For 8 films with (110) faces, the net spin moment per atom and mean nearest-neighbour distance given here were computed with PBE, using SIESTA.

```
crystal,crystal structure,film,net moment per atom (μB),mean nearest-neighbour distance (Å)
Hf2CoNiSi2(110),–,"8 Å, Ni at the surface",0.001,2.401
Hf2FeCoSi2(110),–,"8 Å, Fe at the surface",0.164,2.404
BeFeNi2(110),P4/mmm,7.2 Å,0.821,2.279
CrAu4(110),I4/m,9.2 Å,0.822,2.821
MnNiSb(110),half-Heusler,8.4 Å,1.337,2.496
Hf2Fe3Co5(110),–,"10 Å, Hf at the surface",1.365,2.436
Co(110),fcc,6.2 Å,1.762,2.382
Fe2CoNi(110),P4/mmm,8.1 Å,2.049,2.406
```

No crystal here exceeds Fe2CoNi(110) in net spin moment per atom, and none falls below Hf2CoNiSi2(110), whose value of 0.001 μB compares with 2.049 μB for Fe2CoNi(110). The mean nearest-neighbour distance and the net spin moment per atom show no clear relation in this table. A near match in mean nearest-neighbour distance (2.401 Å for Hf2CoNiSi2(110), 2.406 Å for Fe2CoNi(110)) does not carry over to the net spin moment per atom, which is 0.001 μB for Hf2CoNiSi2(110) and 2.049 μB for Fe2CoNi(110). A mean net spin moment per atom of 0.510 μB is found for the 3 crystals that contain hafnium, compared with 1.358 μB for all other entries.